The table below lists 7 films that contain oxygen with their ionisation energy, electron affinity and band gap, all of them calculated with PBEsol+U in SIESTA. Before any of this, the structures had been relaxed with a different method, PBEsol.

| crystal | crystal structure | film | ionisation energy (eV) | electron affinity (eV) | band gap (eV) |
|---|---|---|---|---|---|
| Cu2O(111) | Pn-3m | 9.8 Å | 5.13 | 4.30 | 0.8 |
| Cs2CuAuO2(010) | C2/m | 5.8 Å | 2.05 | 0.55 | 1.5 |
| TiO2(110) | P4_2/mnm | 13.0 Å | 7.28 | 4.96 | 2.3 |
| AlCuO2(100) | Pna2_1 | 13.0 Å | 5.30 | 4.20 | 1.1 |
| Li2MnO2(0001) | P-3m1 | 10.5 Å | 2.46 | 0.57 | 1.9 |
| AlInCu2O4(11-20) | P-3m1 | 4.6 Å | 4.84 | 4.23 | 0.6 |
| TiSnO4(100) | Pmn2_1 | 9.2 Å | 6.19 | 4.83 | 1.4 |

The ionisation energy and the electron affinity go the same way on the whole, in that the higher the one, the larger the other, as a rule rather than without fail. Compare AlCuO2(100) with Cu2O(111). The ionisation energy is higher for AlCuO2(100) (5.30 eV against 5.13 eV), but the electron affinity of AlCuO2(100) is smaller (4.20 eV against 4.30 eV). If you run down the column, TiO2(110) has the highest ionisation energy at 7.28 eV, and Cs2CuAuO2(010) has the lowest at 2.05 eV.